The table lists 10 point defects in crystals that contain oxygen together with their gap between filled and empty levels and maximum atomic spin moment, as calculated with r2SCANh in the unnamed code. Before these calculations, we relaxed all structures with PBE.

| crystal | crystal structure | defect | gap between filled and empty levels (eV) | max. spin moment of an atom (μB) |
|---|---|---|---|---|
| BaSr2MgGe2O8 | P-3m1 | P-doped, cell of 28 atoms | 0.000 | 0.33 |
| WMoO6 | P4mm | N-doped, cell of 32 atoms | 0.000 | 0.54 |
| Li2PNO6 | R32 | 12.5% Pt | 0.000 | 0.86 |
| Zn2Al3InO8 | Cm | Al vacancy (site 2 of 3), cell of 27 atoms | 0.329 | 0.58 |
| NaNbO3 | R3c | N-doped, cell of 30 atoms | 0.945 | 0.61 |
| SrWO4 | I4_1/amd | 12.5% V | 1.025 | 0.26 |
| La2Ti2O7 | Fd-3m | Ce-doped, cell of 44 atoms | 1.219 | 0.91 |
| GaBiO3 | R3c | 16.7% N | 1.260 | 0.52 |
| Sc2O3 | R-3c | As-doped, cell of 40 atoms | 1.739 | 0.34 |
| TiSn3O8 | C222 | F interstitial, cell of 37 atoms | 2.509 | 0.70 |

Put side by side, the maximum atomic spin moment and gap between filled and empty levels values show no clear pattern. The maximum atomic spin moment ranges from 0.26 μB for SrWO4 with 12.5% V up to 0.91 μB for Ce-doped La2Ti2O7.